# Calculated volume per atom and density of crystals of two elements

The following values of volume per atom and density for 10 crystals of two elements are calculated, not measured. The calculations used PBE as implemented in the unnamed code.

| crystal | volume per atom (Å³) | density (g/cm³) |
|---|---|---|
| Ir2Ru (P-6m2) | 14.3 | 18.8 |
| IrB6 (P6/mmm) | 8.8 | 6.9 |
| AgI (rock salt) | 29.2 | 6.7 |
| Ga2Sb (Cmcm) | 24.8 | 5.8 |
| Ga2N (antifluorite) | 15.4 | 5.5 |
| In2Se3 (Cmmm) | 36.7 | 4.2 |
| CuH2 (P4_2/mcm) | 8.6 | 4.2 |
| Si7Ge (Amm2) | 20.8 | 2.7 |
| B3C2 (R3m) | 7.5 | 2.5 |
| NaV (rock salt) | 26.9 | 2.3 |

The largest volume per atom here belongs to In2Se3 (36.7 Å³), and the smallest to B3C2 (7.5 Å³). No clear trend links the volume per atom to the density among these crystals. To obtain the density, divide the mean atomic mass by the volume per atom. If these are in u and Å³, multiply by 1.6605 to express it in g/cm³.